## A table of density, mean nearest-neighbour distance and minimum direct gap for crystals of space group P6_3mc

Consider the 12 crystals of space group P6_3mc in the table below, whose density, mean nearest-neighbour distance and minimum direct gap have been obtained from r2SCAN+D3(BJ) calculations run in GPAW. Note that the column for the mean atomic mass comes from the formula alone and not from the calculations.

```
crystal  mean atomic mass (u)  density (g/cm³)  mean nearest-neighbour distance (Å)  minimum direct gap (eV)
SnO2                       50              6.5                               2.0844                     2.43
Ga2SeS                     63              4.5                               2.3976                     1.78
TiS2                       37              3.2                               2.4165                     0.60
ZnIn2S4                    60              4.4                               2.4328                     0.58
MoTeS                      85              6.7                               2.5170                     1.46
WTeS                      114              9.0                               2.5192                     1.62
ZrS2                       52              3.8                               2.5608                     1.81
SnSe2                      92              5.8                               2.7105                     1.04
BiTeCl                    124              6.3                               2.9849                     1.51
CdI2                      122              5.6                               2.9990                     2.82
BiTeI                     154              6.7                               3.1174                     1.53
PbI2                      154              5.9                               3.2407                     2.64
```

- Of all the crystals in the table, PbI2 has the largest mean nearest-neighbour distance, 3.2407 Å, and SnO2 the smallest, 2.0844 Å.
- There is a general tendency for the mean atomic mass to be higher in crystals whose mean nearest-neighbour distance is larger, even if not every pair follows it.
- A case that runs against it is ZrS2, whose mean nearest-neighbour distance of 2.5608 Å exceeds the 2.3976 Å of Ga2SeS, while its mean atomic mass of 52 u is lower than the value for Ga2SeS, 63 u.
- Compare WTeS and ZrS2. Their mean nearest-neighbour distance is almost equal (2.5192 Å and 2.5608 Å), while the mean atomic mass is 114 u for the first and 52 u for the second.